For 8 iridium-doped crystals we compute the distance to the site's neighbours and gap between filled and empty levels with r2SCAN, using the unnamed code, and collect the results in the table below.

| crystal | crystal structure | defect | mean distance to neighbours (Å) | gap between filled and empty levels (eV) |
|---|---|---|---|---|
| RuP4 | P-1 | Ir-doped, cell of 30 atoms | 2.396 | 0.00 |
| AlAs | zinc blende | Ir-doped, cell of 54 atoms | 2.404 | 0.00 |
| TaRuSb | half-Heusler | Ir-doped, cell of 24 atoms | 2.689 | 0.00 |
| GaCuSe2 | I-42d | Ir-doped, cell of 32 atoms | 2.397 | 0.00 |
| Hf3N4 | I-43d | Ir-doped, cell of 28 atoms | 2.310 | 0.04 |
| Si | Cmcm | Ir-doped, cell of 60 atoms | 2.320 | 0.19 |
| ZrO2 | P4_2/nmc | Ir-doped, cell of 48 atoms | 1.997 | 0.93 |
| HfO2 | P4_2/nmc | Ir-doped, cell of 24 atoms | 2.002 | 0.97 |

The table shows a general tendency for the distance to the site's neighbours to drop as the gap between filled and empty levels grows. Compare Ir-doped Si with Ir-doped Hf3N4. The gap between filled and empty levels of Ir-doped Si is larger (0.19 eV against 0.04 eV), while its distance to the site's neighbours is larger (2.320 Å against 2.310 Å). Among these crystals, Ir-doped TaRuSb has the largest distance to the site's neighbours, 2.689 Å, and Ir-doped ZrO2 the smallest, 1.997 Å.